Computed volume per atom, density and net spin moment per atom for a set of crystals of three elements

The volume per atom, density and net spin moment per atom given below for 15 crystals of three elements were obtained from r2SCAN+rVV10 calculations performed with the unnamed plane-wave code. The mean atomic mass is fixed by the chemical formula and is therefore not a result of the calculations.

```
crystal               mean atomic mass (u)  volume per atom (Å³)  density (g/cm³)  net moment per atom (μB)
FeNiPt2 (P4/mmm)                    126.17                  13.4            15.67                     1.284
V2CrRh5 (Amm2)                       83.55                  13.3            10.42                     0.320
Zn2NiO3 (P-3m1)                      39.57                   9.4             6.98                     0.000
NbNiO4 (P2/c)                        35.93                  10.2             5.86                     0.167
VSnSe4 (P2/m)                        80.92                  23.3             5.76                     0.000
VCrB4 (Pmma)                         24.36                   7.8             5.21                     0.359
V2CoO4 (spinel)                      32.12                  10.4             5.10                     1.000
Ag2ReCl6 (R-3)                       68.29                  22.5             5.03                     0.333
Cr2CdS4 (spinel)                     49.23                  19.2             4.26                     0.857
CrSBr (Pmmn)                         54.65                  22.2             4.09                     1.000
Ga2Fe2S5 (P-3m1)                     45.72                  18.9             4.02                     0.889
VClO (Pmmn)                          34.13                  16.3             3.47                     0.667
TiCoF6 (P4/mmm)                      27.60                  14.4             3.17                     0.375
Rb3Cr2Cl9 (P6_3/mmc)                 48.53                  25.8             3.12                     0.429
TiGaCl6 (R3)                         41.29                  23.7             2.89                     0.125
```

For the crystals considered here, knowing the net spin moment per atom gives little indication of the density.